Listed below are the density, elastic constant C11, elastic constant C12 and volume per atom of 11 crystals of space group P4/mmm that contain tungsten, as calculated with MACE-MPA-0 in MACE.

| crystal | density (g/cm³) | C11 (GPa) | C12 (GPa) | volume per atom (Å³) |
|---|---|---|---|---|
| K2WCl2F4 | 3.5 | 82 | 9.23 | 21.76 |
| NbWGe4 | 9.8 | 260 | 115.10 | 15.98 |
| WMoSi2Ge2 | 9.2 | 409 | 122.68 | 14.54 |
| TaWGe4 | 11.3 | 269 | 130.35 | 15.98 |
| TiRu2W | 12.4 | 437 | 145.70 | 14.52 |
| Nb3W | 10.8 | 347 | 147.48 | 17.71 |
| Al5CoW2 | 8.2 | 183 | 187.89 | 14.22 |
| Ta3Pt5W2 | 19.5 | 466 | 197.67 | 16.04 |
| TaVW2 | 15.6 | 393 | 255.43 | 15.99 |
| HfWC2 | 14.1 | 622 | 257.25 | 11.34 |
| NbWSiC | 9.8 | 328 | 259.76 | 13.43 |

Values of the elastic constant C11 range from 82 GPa for K2WCl2F4 to 622 GPa for HfWC2. A broad positive relation between elastic constant C11 and density is seen: the crystals with a higher elastic constant C11 mostly show a higher density. The tendency does not hold for WMoSi2Ge2 and TaWGe4. With an elastic constant C11 of 409 GPa, WMoSi2Ge2 exceeds TaWGe4 (269 GPa), but its density, 9.2 g/cm³, is lower than that of TaWGe4, 11.3 g/cm³.